# Shear modulus, bulk modulus and maximum zone-centre phonon frequency without LO shift of crystals that contain zinc: calculated values

The shear modulus, bulk modulus and maximum zone-centre phonon frequency without LO shift of 10 crystals that contain zinc are given below. These values come from calculations with PBEsol in VASP.

```
crystal        structure  shear modulus (GPa)  bulk modulus (GPa)  max. phonon at Γ, no LO shift (cm⁻¹)
ZnAu3         Cu3Au type                22.05                 159                                   153
Zn3TeSe2           I-4m2                26.48                  59                                   218
Zn4CdTe2Se3          R3m                21.62                  54                                   230
Zn2SeS              R-3m                43.07                  91                                   236
Mg2ZnCdTe4          P3m1                13.52                  40                                   275
ZrZn2        cubic Laves                58.37                 117                                   276
MgZnHg2Se4          Pmm2                16.63                  53                                   298
Mg2ZnHgS4             Cm                19.51                  62                                   361
ZnWS4               P2/c                16.61                  27                                   445
Mg3Zn3W2N8            Pm                58.27                 143                                   896
```

The highest shear modulus in the table belongs to ZrZn2, at 58.37 GPa. The lowest belongs to Mg2ZnCdTe4, at 13.52 GPa. Next we compare the shear modulus with the bulk modulus. Crystals with a higher shear modulus mostly have a higher bulk modulus as well. An exception to the trend: Zn2SeS has a higher shear modulus than ZnAu3 (43.07 GPa against 22.05 GPa), but a lower bulk modulus (91 GPa against 159 GPa). The shear modulus hardly separates ZnAu3 from Zn4CdTe2Se3: 22.05 GPa against 21.62 GPa. The bulk modulus separates them clearly: 159 GPa against 54 GPa.